Using UPET 0.3.1 with PET-OMAD-S, I obtained Debye temperature, mean nearest-neighbour distance and elastic constant C12 for 9 crystals that contain barium. These are listed in the table.

| crystal | structure | elastic Debye temperature (K) | mean nearest-neighbour distance (Å) | C12 (GPa) |
|---|---|---|---|---|
| Ba3Ge2 | P4_32_12 | 175 | 3.044 | 15.86 |
| BaNaP | P-62m | 242 | 3.095 | 26.23 |
| BaMg2As2 | P-3m1 | 307 | 2.825 | 28.97 |
| Ba2CuBrO2 | R-3m | 186 | 2.317 | 37.66 |
| Ba2YBiO6 | Fm-3m | 413 | 2.289 | 60.37 |
| BaZrO3 | cubic perovskite | 519 | 2.265 | 77.07 |
| Ba3In2Cl2O5 | I4/mmm | 291 | 2.435 | 81.88 |
| BaIr2P2 | I4/mmm | 291 | 2.552 | 92.76 |
| Ba2TiSnO6 | Fm-3m | 535 | 2.161 | 96.60 |

I find the largest mean nearest-neighbour distance for BaNaP (3.095 Å) and the smallest for Ba2TiSnO6 (2.161 Å). Sorting by Debye temperature shows a tendency: the crystals with a higher Debye temperature mostly have a smaller mean nearest-neighbour distance. BaMg2As2 and Ba2CuBrO2 are an exception. BaMg2As2 has the higher Debye temperature (307 K against 186 K). Yet its mean nearest-neighbour distance is larger, at 2.825 Å against 2.317 Å.